# Calculated volumes per atom for crystals that contain vanadium

Below are volumes per atom for 18 crystals that contain vanadium. They come from calculations with PBE, carried out in GPAW 26.7.0. The mean atomic mass needs no calculation, since it follows from the formula of each crystal. It should be kept in mind that calculations like these do not show which of the crystals can be made. Some have so far been described only on paper.

| crystal | structure | volume per atom (Å³) | mean atomic mass (u) |
|---|---|---|---|
| ZrVMnOs | F-43m | 14.9 | 97 |
| TaVSe4 | Cmmm | 22.9 | 91 |
| TaNbVC2 | R3m | 12.1 | 70 |
| V3Sb | Pm-3n | 15.0 | 69 |
| NbVZn6 | P4/mmm | 14.6 | 67 |
| TaVN2 | P-6 | 10.5 | 65 |
| TiVGe2 | Immm | 15.4 | 61 |
| Ti3VWSi3 | P6_322 | 14.9 | 58 |
| V3Co | Pm-3n | 12.6 | 53 |
| Nb3VN4 | Pm-3m | 10.4 | 48 |
| VInC2 | P6_3mc | 14.2 | 47 |
| V6Cu2CO | P4/mmm | 12.1 | 46 |
| HfV5CN5 | P3m1 | 9.5 | 43 |
| LaVO4 | I4_1/amd | 15.5 | 42 |
| V4GeS8 | F-43m | 17.7 | 41 |
| Ti2NbVSi8 | C222 | 14.0 | 39 |
| NbVO5 | Pmc2_1 | 16.1 | 32 |
| V2Zn2O7 | C2/m | 13.0 | 31 |

The largest volume per atom in the table belongs to TaVSe4 (22.9 Å³), the smallest to HfV5CN5 (9.5 Å³). Sorting by mean atomic mass does not bring the volumes per atom into any recognisable order. The mean volume per atom is 10.1 Å³ for the 3 crystals that contain nitrogen and 15.0 Å³ for the rest.